Here we collect calculated values of the lattice parameter a, density and formation energy for 7 crystals of space group P3m1. Every value comes from PBE+D3(BJ) calculations run in GPAW.

```
crystal       a (Å)  density (g/cm³)  formation energy (eV/atom)
Pt3Te3Se2S    3.895           10.015                      -0.359
Mo4Te3Se5     3.353            7.591                      -0.514
TaMo2SnSe3S5  3.318            6.252                      -0.676
CuSbPI        3.906            6.113                      -0.061
In3SbAs2      4.411            5.609                      -0.119
Ti2Mo2SeS7    3.233            4.528                      -1.091
Al2In2Se3S    3.817            4.458                      -0.595
```

The formation energy ranges from -1.091 eV/atom for Ti2Mo2SeS7 up to -0.061 eV/atom for CuSbPI. The formation energy and the lattice parameter a tend to rise together: a higher formation energy mostly goes with a larger lattice parameter a.

The trend does not hold for Mo4Te3Se5 and Al2In2Se3S. Although the formation energy of Mo4Te3Se5 is higher (-0.514 eV/atom against -0.595 eV/atom), its lattice parameter a of 3.353 Å is smaller than the 3.817 Å of Al2In2Se3S. The mean formation energy is -0.760 eV/atom among the 3 crystals that contain molybdenum and -0.283 eV/atom among those that do not.